Using GPAW at the PBE level, we have calculated the lattice parameter a and density of 10 crystals of space group P4_2/mnm that contain oxygen, and the table below sets them side by side.

\begin{tabular}{lrr}
\hline
crystal & a (Å) & density (g/cm³) \\
\hline
MoO2 & 4.6657 & 6.112 \\
CrO2 & 4.4510 & 4.813 \\
SnO2 & 4.8164 & 6.680 \\
WO2 & 4.9945 & 10.631 \\
TiO2 & 4.6476 & 4.135 \\
SiO2 & 4.2492 & 4.087 \\
ZnBi2O6 & 4.9267 & 8.011 \\
NbO2 & 4.9501 & 5.811 \\
CaTa2O6 & 4.9136 & 7.112 \\
Ta2FeO6 & 4.8329 & 7.995 \\
\hline
\end{tabular}

We can see a general tendency here: where the density is higher, the lattice parameter a is mostly larger as well. Looking closely, Ta2FeO6 and NbO2 do not fit the pattern. The density is 7.995 g/cm³ for Ta2FeO6 and 5.811 g/cm³ for NbO2, while the lattice parameter a is 4.8329 Å for Ta2FeO6 and 4.9501 Å for NbO2, so the lattice parameter a of Ta2FeO6 is smaller. Of the crystals in the table, WO2 has the largest lattice parameter a, 4.9945 Å, and SiO2 the smallest, 4.2492 Å. Along CrO2 4.4510 Å, MoO2 4.6657 Å, WO2 4.9945 Å, where only one element changes and it descends its group, the lattice parameter a increases at every step.